## Comparing density of states near the Fermi level, surface energy and work function across films with (001) faces that contain tin

This table lists the density of states near the Fermi level, surface energy and work function of 7 films with (001) faces that contain tin. The values were calculated with r2SCAN in GPAW 26.7.0.

| crystal | crystal structure | film | DOS within 0.2 eV of the Fermi level (states/eV per atom) | surface energy (J/m²) | work function (eV) |
|---|---|---|---|---|---|
| Cu3Sn(001) | Pmmn | 14.3 Å | 0.3 | 0.88 | 4.566 |
| NiAuSn(001) | I4/mmm | 18.8 Å | 0.7 | 0.75 | 4.541 |
| RhSn(001) | P2_13 | 7.7 Å | 0.6 | 1.05 | 4.474 |
| CuAgSn(001) | I4/mmm | 18.9 Å | 0.3 | 0.52 | 4.455 |
| AuSn4(001) | Ccce | 9.8 Å | 0.4 | 0.44 | 4.442 |
| PdSn(001) | Pnma | 12.6 Å | 0.4 | 1.07 | 4.298 |
| Ni3Sn2Bi2(001) | C2/m | 15.7 Å | 0.5 | 0.65 | 4.173 |

The work function ranges from 4.173 eV for Ni3Sn2Bi2(001) to 4.566 eV for Cu3Sn(001). I could not find a clear trend between the surface energy and the work function in this table.